Films that contain oxygen compared by surface energy, band gap, mean nearest-neighbour distance and work function

For 12 films that contain oxygen, the surface energy, band gap, mean nearest-neighbour distance and work function were calculated in VASP at the PBEsol level and are listed below.

| crystal | crystal structure | film | surface energy (J/m²) | band gap (eV) | mean nearest-neighbour distance (Å) | work function (eV) |
|---|---|---|---|---|---|---|
| LiTaO3(010) | Cmcm | 3.8 Å | 3.2 | 0.0 | 1.8879 | 5.561 |
| RuWO4(100) | Cmmm | 10.2 Å | 1.7 | 0.0 | 1.9207 | 5.555 |
| LiOsO3(11-20) | R3c | 7.6 Å | 1.4 | 0.0 | 1.8696 | 5.284 |
| Li3AlGa2O6(100) | C2/m | 8.4 Å | 2.2 | 0.0 | 1.8541 | 5.241 |
| NbWO4(010) | Cmmm | 14.1 Å | 1.2 | 0.0 | 1.9632 | 4.956 |
| CoNiO2(11-20) | R-3m | 4.2 Å | 1.5 | 0.0 | 1.7806 | 4.701 |
| LiFeO2(001) | I4_1/amd | 6.1 Å | 0.7 | 0.0 | 1.9935 | 4.516 |
| NbVO4(100) | I-4m2 | 7.7 Å | 0.8 | 0.0 | 1.8989 | 4.436 |
| LiCoO2(11-20) | R-3m | 8.4 Å | 2.3 | 0.0 | 1.8956 | 4.368 |
| Na2LiSbO4(11-20) | P-6m2 | 7.2 Å | 0.3 | 0.0 | 1.9800 | 4.347 |
| Mg4Sb2O(001) | I4/mmm | 14.4 Å | 0.5 | 0.0 | 2.4013 | 4.281 |
| SrCuPbO3(100) | Imm2 | 5.3 Å | 1.1 | 0.0 | 2.0711 | 2.998 |

- Surface energy ranges from 0.3 J/m² for Na2LiSbO4(11-20) up to 3.2 J/m² for LiTaO3(010).
- By and large, surface energy decreases as mean nearest-neighbour distance increases across these crystals.
- One exception: LiTaO3(010) has the larger mean nearest-neighbour distance (1.8879 Å against 1.7806 Å for CoNiO2(11-20)), yet its surface energy (3.2 J/m²) is higher than that of CoNiO2(11-20) (1.5 J/m²).
- Similar mean nearest-neighbour distance does not guarantee similar surface energy: LiTaO3(010) (1.8879 Å, 3.2 J/m²) and LiOsO3(11-20) (1.8696 Å, 1.4 J/m²) are a case in point.